## Gap between filled and empty levels and maximum atomic spin moment for a set of point defects in crystals that contain calcium

For 9 point defects in crystals that contain calcium, we collect here the gap between filled and empty levels and maximum atomic spin moment as obtained from HSE06 calculations carried out in VASP 6.6.1. All calculations start from crystal structures that were first relaxed with r2SCAN.

| crystal | crystal structure | defect | gap between filled and empty levels (eV) | max. spin moment of an atom (μB) |
|---|---|---|---|---|
| CaMoO4 | I4_1/a | Na-doped, cell of 48 atoms | 0.0 | 0.097 |
| CaSnO3 | R-3 | 25% Ga | 0.1 | 0.198 |
| K2CaC2O6 | R-3m | 12.5% Al | 0.5 | 0.252 |
| CaTe2 | Pa-3 | P-doped, cell of 24 atoms | 0.9 | 0.274 |
| CaWO4 | I4_1/a | Nb-doped, cell of 24 atoms | 0.5 | 0.328 |
| Ca2NbBiO6 | Amm2 | La-doped, cell of 40 atoms | 1.7 | 0.338 |
| CaAl2O4 | P2_1/m | 3.12% P | 2.2 | 0.352 |
| Ca2SnO4 | Pbam | C-doped, cell of 56 atoms | 2.6 | 0.814 |
| CaFeSeO | Pnma | Fe vacancy, cell of 31 atoms | 1.9 | 3.924 |

In terms of gap between filled and empty levels, the table spans from Na-doped CaMoO4, at 0.0 eV, up to C-doped Ca2SnO4, at 2.6 eV. On the whole, the maximum atomic spin moment is larger where the gap between filled and empty levels is larger, although the trend is not strict. Not every pair follows this pattern. Although P-doped CaTe2 has a larger gap between filled and empty levels than Nb-doped CaWO4, 0.9 eV versus 0.5 eV, its maximum atomic spin moment of 0.274 μB is smaller than that of Nb-doped CaWO4, which is 0.328 μB.